# Density of states near the Fermi level, mean nearest-neighbour distance, degree of spin polarisation near the Fermi level and net spin moment per atom in crystals that contain cobalt

This table gives calculated values of the density of states near the Fermi level, mean nearest-neighbour distance, degree of spin polarisation near the Fermi level and net spin moment per atom for 9 crystals that contain cobalt. The calculations were carried out with r2SCAN in GPAW.

```
crystal	DOS within 0.2 eV of the Fermi level (states/eV per atom)	mean nearest-neighbour distance (Å)	degree of spin polarisation (%)	net moment per atom (μB)
Co7Ni (Pmm2)	0.778	2.46	68.7	1.64
Co6NiIr (P-6m2)	0.769	2.48	57.6	1.54
MnGaCo2 (Heusler)	0.666	2.47	14.0	1.09
CoNi2 (CdI2 type)	0.989	2.46	72.1	1.09
CrCo2Ge (Heusler)	0.465	2.47	95.6	1.00
AlCoAg (P3m1)	0.385	2.57	8.1	0.51
CoCu3 (P6_3/mmc)	0.665	2.53	55.9	0.43
K2CoF4 (I4/mmm)	0.567	2.19	100.0	0.43
NbCo2Pt (P4/mmm)	0.320	2.64	41.4	0.24
```

A larger mean nearest-neighbour distance usually goes together with a lower degree of spin polarisation near the Fermi level in this table. The comparison of CrCo2Ge with Co7Ni runs against this pattern. Although CrCo2Ge has a larger mean nearest-neighbour distance (2.47 Å versus 2.46 Å), its degree of spin polarisation near the Fermi level of 95.6 % is higher than that of Co7Ni (68.7 %).